For 13 crystals that contain titanium, I ran PBE+D3(BJ) calculations in VASP 6.6.1 and collected the mean nearest-neighbour distance, density and formation energy in the table below. The mean atomic mass column needs no calculation, since it is fixed by the formula.

```
crystal        structure  mean nearest-neighbour distance (Å)  density (g/cm³)  formation energy (eV/atom)  mean atomic mass (u)
TiW2MoTe3Se4S         Pm                                2.546              8.0                       −0.53                   104
TiTeS               P3m1                                2.568              5.3                       −1.08                    69
Ti3WSe5S3             Pm                                2.459              5.7                       −0.96                    68
ZrTiTeSe3         P2_1/m                                2.625              5.9                       −1.11                    84
TiPbBr6               R3                                2.581              4.8                       −1.28                    92
Zr3TiSe4S4          P3m1                                2.565              4.8                       −1.42                    64
ZrTiI8                P2                                2.716              5.0                       −1.15                   115
HfTiSe4            P-3m1                                2.607              6.7                       −1.21                    90
TiReS4             P-6m2                                2.404              5.7                       −0.85                    60
TiSnSe3S              Cm                                2.546              5.3                       −0.73                    73
HfTiCl8              P-1                                2.316              3.2                       −1.80                    51
TiSnSe4             C2/m                                2.598              5.7                       −0.67                    80
ZrTiS4              P3m1                                2.488              3.6                       −1.50                    45
```

There is a tendency for the density to be higher where the formation energy is higher. TiSnSe3S and HfTiSe4 go against this: the formation energy of TiSnSe3S is higher (−0.73 eV/atom against −1.21 eV/atom), yet its density is lower (5.3 g/cm³ against 6.7 g/cm³). The extremes of the density are TiW2MoTe3Se4S at 8.0 g/cm³ and HfTiCl8 at 3.2 g/cm³.